# Crystals that contain tin: calculated elastic constant C11 and formation energy

This screening covered 16 crystals that contain tin. Their elastic constant C11 and formation energy were computed with PET-MAD-S 1.6 in UPET 0.3.1 and are collected in the table. The mean atomic mass is not a calculated result. It follows directly from the chemical formula.

| crystal | mean atomic mass (u) | C11 (GPa) | formation energy (eV/atom) |
|---|---|---|---|
| Cu2AgAuSn2 (I4mm) | 112 | 107.5 | 0.0278 |
| MgSnTeSe (P3m1) | 87 | 49.4 | -0.6465 |
| BaSn2P2 (I4/mmm) | 87 | 70.3 | -0.2749 |
| Si3Ge2Sn3C4 (P3m1) | 53 | 186.8 | 0.4742 |
| Si4SnPbC4 (P3m1) | 49 | 272.3 | 0.2821 |
| Ge7SnPb4 (P3m1) | 121 | 75.4 | 0.2188 |
| InAgAuSn (P3m1) | 135 | 74.2 | -0.0857 |
| ZrSnSe4 (P-4m2) | 88 | 61.7 | -0.7449 |
| Si7SnC8 (P3m1) | 26 | 422.9 | -0.1216 |
| CuAuSn (R-3m) | 126 | 132.6 | 0.0197 |
| KSnBi (P6_3mc) | 122 | 38.1 | -0.3646 |
| Sn4Te3SeS4 (R3m) | 89 | 62.0 | -0.3387 |
| Cs2SnI6 (Fm-3m) | 127 | 12.6 | -1.2400 |
| Si6GeSn3 (R3m) | 60 | 118.6 | 0.1428 |
| Ba4CdHgSn2 (R-3m) | 137 | 53.4 | -0.6944 |
| Au7Sn (Fm-3m) | 187 | 131.3 | 0.0223 |

Cs2SnI6 and Si7SnC8 mark the lower and upper limits of the elastic constant C11, with 12.6 GPa and 422.9 GPa respectively. Where the formation energy is higher, the elastic constant C11 is usually higher too.

The rule does not hold for every pair. Although Ge7SnPb4 has the higher formation energy (0.2188 eV/atom, compared with -0.1216 eV/atom for Si7SnC8), its elastic constant C11 of 75.4 GPa is lower than the 422.9 GPa of Si7SnC8. KSnBi and ZrSnSe4 also go against the tendency: KSnBi has the higher formation energy (-0.3646 eV/atom against -0.7449 eV/atom), yet its elastic constant C11 is lower than that of ZrSnSe4 (38.1 GPa against 61.7 GPa). If we split the table into crystals that contain carbon and those that do not, the 3 in the first group have a mean elastic constant C11 of 294.0 GPa and the rest a mean of 75.9 GPa.